We calculated the minimum direct gaps of 17 crystals with the zinc-blende structure. The calculations used mBJ and were run in VASP. The crystal structures were relaxed beforehand with another method, PBEsol. The calculations do not give the mean atomic mass. It is derived from the formula of each crystal.

```
crystal  mean atomic mass (u)  minimum direct gap (eV)
BN                      12.41                    10.33
MgO                     20.15                     5.81
AlN                     20.49                     5.26
AlP                     28.98                     4.23
ZnO                     40.69                     2.50
GaN                     41.87                     2.91
BAs                     42.87                     3.79
BeSe                    43.99                     5.63
ZnS                     48.72                     3.80
SiGe                    50.36                     2.35
BeTe                    68.31                     4.17
ZnSe                    72.18                     2.87
CdS                     72.23                     2.64
InP                     72.90                     1.62
AlSb                    74.37                     2.22
CdSe                    95.69                     1.94
GaSb                    95.74                     0.89
```

The mean atomic mass and the minimum direct gap tend to move in opposite directions. A higher mean atomic mass usually comes with a smaller minimum direct gap. An exception to the trend: BeTe has a higher mean atomic mass than ZnO (68.31 u against 40.69 u), but a larger minimum direct gap (4.17 eV against 2.50 eV). Only one element differs along BN 10.33 eV, AlN 5.26 eV, GaN 2.91 eV, each time one row further down the group. Each step lowers the minimum direct gap. The 3 crystals that contain nitrogen have a mean minimum direct gap of 6.17 eV. The others have a mean of 3.18 eV. At the top of the range in minimum direct gap is BN, with 10.33 eV. At the bottom is GaSb, with 0.89 eV.